This table lists the maximum shift of a host atom and density of states near the Fermi level of 6 barium vacancies, calculated with PBEsol in GPAW.

```
crystal   crystal structure                                                      defect  max. shift of a host atom (Å)  DOS within 0.4 eV of the Fermi level (states/eV per atom)
BaCu4As2               R-3m                                Ba vacancy, cell of 27 atoms                           0.06                                                       0.28
BaAl4                I4/mmm                                Ba vacancy, cell of 44 atoms                           0.06                                                       0.29
BaIr2B2              I4/mmm                                Ba vacancy, cell of 24 atoms                           0.23                                                       0.30
Ba2SiGe                Amm2  Ba vacancy (next to 8 Ba, 4 Ge and 3 Si), cell of 27 atoms                           0.18                                                       0.44
BaAlGe                P-6m2                                Ba vacancy, cell of 23 atoms                           0.07                                                       0.48
KBaNa4                P-6m2                                Ba vacancy, cell of 35 atoms                           0.27                                                       0.72
```

On the whole, a larger maximum shift of a host atom goes along with a higher density of states near the Fermi level in this table. The Ba vacancy in BaIr2B2 doesn't follow this tendency: its maximum shift of a host atom is larger than that of the Ba vacancy in BaAlGe (0.23 Å against 0.07 Å), yet its density of states near the Fermi level is lower (0.30 states/eV per atom against 0.48 states/eV per atom).